Calculations with MS2 in GPAW gave the density, lattice parameter c and volume per atom shown here. The table contains 8 crystals of space group P4mm. The mean atomic mass was taken from the formula, not from the calculations.

| crystal | density (g/cm³) | c (Å) | mean atomic mass (u) | volume per atom (Å³) |
|---|---|---|---|---|
| TiTaNbCo9 | 10.32 | 10.7089 | 71.01 | 11.4 |
| TiTaCo9W | 11.56 | 10.6692 | 78.59 | 11.3 |
| LaCeTa2SeS | 8.47 | 9.7346 | 125.33 | 24.6 |
| LaCeTa2Se2 | 8.73 | 9.7260 | 133.15 | 25.3 |
| LaCeTa2S2 | 8.29 | 9.4598 | 117.51 | 23.5 |
| ScAl2InN4 | 5.43 | 8.5655 | 33.72 | 10.3 |
| YScAl2N4 | 4.60 | 8.5429 | 30.48 | 11.0 |
| ScAl2GaN4 | 4.92 | 8.3567 | 28.08 | 9.5 |

The largest value of the volume per atom is 25.3 Å³, for LaCeTa2Se2. The smallest is 9.5 Å³, for ScAl2GaN4. In most cases, the crystal with the higher mean atomic mass also has the larger volume per atom. Some pairs break this pattern.

TiTaCo9W and TiTaNbCo9 go against this tendency. TiTaCo9W has the higher mean atomic mass of the two (78.59 u against 71.01 u). Yet its volume per atom is smaller (11.3 Å³ against 11.4 Å³). A mean volume per atom of 24.5 Å³ holds for the 3 crystals that contain lanthanum. The remaining crystals give a mean of 10.7 Å³. The calculations cover crystals that may never have been made. Some of them exist only on paper.